For 8 films that contain titanium we calculated the work function and density of states near the Fermi level with HSE06, using the unnamed plane-wave code, and collected the results in the table below. All crystal structures were first relaxed with r2SCAN, and the calculations were then done on those structures.

| crystal | crystal structure | film | work function (eV) | DOS within 0.2 eV of the Fermi level (states/eV per atom) |
|---|---|---|---|---|
| Ti2MoGe2(101) | P4/mbm | 12.3 Å | 4.00 | 0.41 |
| Ti5AlSb2(101) | I4/mcm | 9.2 Å | 3.82 | 0.57 |
| TiRu2Si(110) | Heusler | 18.9 Å | 4.25 | 0.16 |
| TiAu4(101) | I4/m | 10.1 Å | 5.01 | 0.41 |
| Ti2TaBi(110) | P4/mmm | 7.4 Å | 4.26 | 0.71 |
| Ti3Sn(10-11) | P6_3/mmc | 6.9 Å | 3.45 | 0.68 |
| Ti3In3Ir2(10-10) | P-62m | 19.0 Å | 4.18 | 0.34 |
| Ti4Al3(0001) | P6_3/m | 6.7 Å | 4.43 | 0.72 |

We see no clear connection between the work function and the density of states near the Fermi level of these crystals. Of the crystals listed, TiAu4(101) has the largest work function (5.01 eV) and Ti3Sn(10-11) the smallest (3.45 eV). TiRu2Si(110) (4.25 eV) and Ti2TaBi(110) (4.26 eV) are close in work function, but their densities of states near the Fermi level differ clearly, at 0.16 states/eV per atom and 0.71 states/eV per atom.